The entries in the table are the Young's modulus and Debye temperature of 10 crystals that contain sodium, computed with PBEsol in the unnamed plane-wave code. The column with the mean atomic mass is taken from the formula of each crystal rather than computed.

<table>
<tr><th>crystal</th><th>structure</th><th>Young's modulus (GPa)</th><th>elastic Debye temperature (K)</th><th>mean atomic mass (u)</th></tr>
<tr><td>NaLuRhSb</td><td>F-43m</td><td>120.87</td><td>279</td><td>106</td></tr>
<tr><td>NaZn2AlTe4</td><td>I-42m</td><td>31.37</td><td>168</td><td>86</td></tr>
<tr><td>BaNa4SrCd2Sb4</td><td>Pm</td><td>37.95</td><td>188</td><td>86</td></tr>
<tr><td>NaTaO2</td><td>P6_3/mmc</td><td>276.57</td><td>527</td><td>59</td></tr>
<tr><td>Na3Y3Se2S4</td><td>P-1</td><td>73.19</td><td>327</td><td>52</td></tr>
<tr><td>NaInS2</td><td>Pna2_1</td><td>26.36</td><td>197</td><td>50</td></tr>
<tr><td>Na2TaNbO6</td><td>P4/mmm</td><td>283.63</td><td>641</td><td>42</td></tr>
<tr><td>NaLi3PbO4</td><td>P-1</td><td>96.60</td><td>400</td><td>35</td></tr>
<tr><td>Na2Nb4O11</td><td>C2/m</td><td>61.19</td><td>329</td><td>35</td></tr>
<tr><td>NaLiAl2O4</td><td>C222_1</td><td>110.25</td><td>590</td><td>18</td></tr>
</table>

The Young's modulus ranges from 26.36 GPa for NaInS2 to 283.63 GPa for Na2TaNbO6. The Debye temperature and the Young's modulus go roughly hand in hand: a higher Debye temperature usually comes with a higher Young's modulus.

NaLi3PbO4 and NaLuRhSb show that the rule can fail. The Debye temperature is higher for NaLi3PbO4 (400 K) than for NaLuRhSb (279 K), whereas the Young's modulus is lower for NaLi3PbO4 (96.60 GPa) than for NaLuRhSb (120.87 GPa). Averaged over the 5 crystals that contain oxygen, the Young's modulus is 165.65 GPa. For the remaining crystals the mean is 57.95 GPa.

We should keep in mind that such calculations do not show whether every one of these crystals can be made. Some are known only on paper.